The table lists 15 sheets that contain selenium together with their interlayer binding energy, layer spacing, minimum direct gap and mean nearest-neighbour distance. All values were calculated with PBE+D3(BJ) in VASP.

| crystal | form | binding energy of the two layers (J/m²) | layer spacing (Å) | minimum direct gap (eV) | mean nearest-neighbour distance (Å) |
|---|---|---|---|---|---|
| WSe2 | turned 180°, Se over Se | 0.3818 | 6.99 | 1.684 | 2.5378 |
| MoSe2 | parallel, Se over Se | 0.3487 | 7.01 | 1.537 | 2.5296 |
| WSeS | turned 180°, S over Se | 0.3786 | 6.81 | 1.165 | 2.4544 |
| PtSeS | turned 180°, Se over Se | 0.5049 | 5.20 | 1.163 | 2.4426 |
| InSe | turned 180°, Se over In | 0.2884 | 8.39 | 1.126 | 2.6619 |
| PtSe2 | turned 180°, Se over a deeper Se | 0.5097 | 5.30 | 1.070 | 2.5171 |
| MoSeS | parallel, S over Se | 0.3454 | 6.82 | 1.026 | 2.4461 |
| Sc2Te2Se | parallel, Te over Te | 0.4000 | 9.74 | 0.950 | 2.7746 |
| WTeSe | parallel, Te over Se | 0.3807 | 7.31 | 0.929 | 2.6064 |
| Ga2TeSe | parallel, Te over Se | 0.1940 | 8.85 | 0.876 | 2.5133 |
| MoTeSe | turned 180°, Te over Mo | 0.5732 | 6.61 | 0.861 | 2.5987 |
| BiSbSe3 | turned 180°, Se over Se | 0.2189 | 10.50 | 0.673 | 2.8592 |
| BiSbTeSe2 | turned 180°, Se over Sb | 0.3882 | 9.82 | 0.635 | 2.9008 |
| InBiTe2Se | turned 180°, Te over In | 0.4008 | 9.82 | 0.553 | 2.9604 |
| Sb2Te2Se | parallel, Te over Se | 0.2428 | 10.85 | 0.415 | 2.9471 |

The mean nearest-neighbour distance and the minimum direct gap tend to move in opposite directions. A crystal with a larger mean nearest-neighbour distance usually has a smaller minimum direct gap. Not every pair fits. Compare WSe2 (mean nearest-neighbour distance 2.5378 Å, minimum direct gap 1.684 eV) with MoSeS (mean nearest-neighbour distance 2.4461 Å, minimum direct gap 1.026 eV). The mean nearest-neighbour distance is larger for WSe2, and yet the minimum direct gap is larger.